Listed below are the defect formation energy and maximum shift of a host atom of 12 point defects in crystals that contain carbon, each of them calculated at the MACE-MPA-0+D3(BJ) level with MACE.

| crystal | crystal structure | defect | defect formation energy (eV) | max. shift of a host atom (Å) |
|---|---|---|---|---|
| Si2SnC3 | P3m1 | C-on-Si antisite (site 2 of 2), cell of 24 atoms | 4.73 | 0.2 |
| Si5SnC6 | P3m1 | Sn-on-Si antisite (site 4 of 5), cell of 48 atoms | 2.64 | 0.2 |
| Si4SnC5 | R3m | C interstitial, cell of 31 atoms | 3.29 | 0.8 |
| SiSnC2 | P3m1 | Sn-on-Si antisite (site 1 of 2), cell of 32 atoms | 1.53 | 0.2 |
| Si2CO6 | C2 | Si vacancy, cell of 35 atoms | 14.37 | 0.4 |
| ZrSiC2 | P3m1 | C vacancy (next to 4 Zr), cell of 31 atoms | -0.01 | 0.5 |
| ZnCO3 | R-3c | C interstitial, cell of 41 atoms | 4.43 | 0.8 |
| SiC | P6_3mc | C-on-Si antisite (site 2 of 3), cell of 48 atoms | 3.50 | 0.2 |
| GeSiC2 | R3m | Ge vacancy, cell of 27 atoms | 3.17 | 0.2 |
| CdCO3 | R-3c | O vacancy, cell of 29 atoms | 4.91 | 0.5 |
| Si2CN4 | Aea2 | N vacancy (3-fold site), cell of 27 atoms | 4.70 | 0.2 |
| Si3CO8 | C2 | H interstitial, cell of 25 atoms | 0.33 | 0.6 |

No clear relation between the maximum shift of a host atom and the defect formation energy emerges from these results. The highest defect formation energy in the table is found for the Si vacancy in Si2CO6, namely 14.37 eV, and the lowest for the C vacancy in ZrSiC2, namely -0.01 eV. Each defect is neutral, and its energy is calculated for atoms exchanged with the pure elements.